### Calculated elastic constant C13, bulk modulus and elastic constant C11 of crystals that contain bismuth

Listed below are 7 crystals that contain bismuth with their elastic constant C13, bulk modulus and elastic constant C11, calculated in SevenNet 0.13.0 at the SevenNet-l3i5+D3(BJ) level.

```
crystal    structure  C13 (GPa)  bulk modulus (GPa)  C11 (GPa)
BiSbTe3          R3m         30                  37      62.65
Bi2Se3          R-3m         23                  32      69.45
BiSbSe3          R3m         29                  39      73.66
Bi2S3           R-3m         24                  37      77.06
BiSbS3           R3m         30                  42      82.76
Na2NbBiO6         R3         92                 125     219.53
NaSn2BiO6     P4/mmm         96                 153     267.61
```

Across the table, the elastic constant C11 mostly increases with the bulk modulus. Compared with Bi2Se3, BiSbTe3 has a higher bulk modulus (37 GPa against 32 GPa) but an elastic constant C11 that is lower (62.65 GPa against 69.45 GPa). This pair runs against the tendency.